Listed: effective electron mass and band gap of 6 crystals of four elements, computed with mBJ in VASP. Relaxation of the structures was done earlier, with r2SCAN+rVV10, a different method. The mean atomic mass is given by the chemical formula alone and was not calculated. Calculations like these leave open whether all of the crystals can be made. Some of them are only known on paper.

```
crystal,electron mass (mₑ),mean atomic mass (u),band gap (eV)
GaB2PN2 (Amm2),0.5,25.06,1.7
InB2PN2 (Amm2),0.5,32.57,1.4
AlB2PN2 (Amm2),0.5,17.93,1.6
NbPb2BiO6 (Pmm2),1.8,81.23,2.2
GeSnPb2F8 (P4mm),0.8,63.14,4.3
GeSnTeSe (Pmc2_1),0.3,99.48,0.7
```

A tendency is seen: as the band gap rises, the effective electron mass mostly rises with it. Compare GeSnPb2F8 (band gap 4.3 eV, effective electron mass 0.8 mₑ) with NbPb2BiO6 (band gap 2.2 eV, effective electron mass 1.8 mₑ). GeSnPb2F8 has the larger band gap, yet the smaller effective electron mass.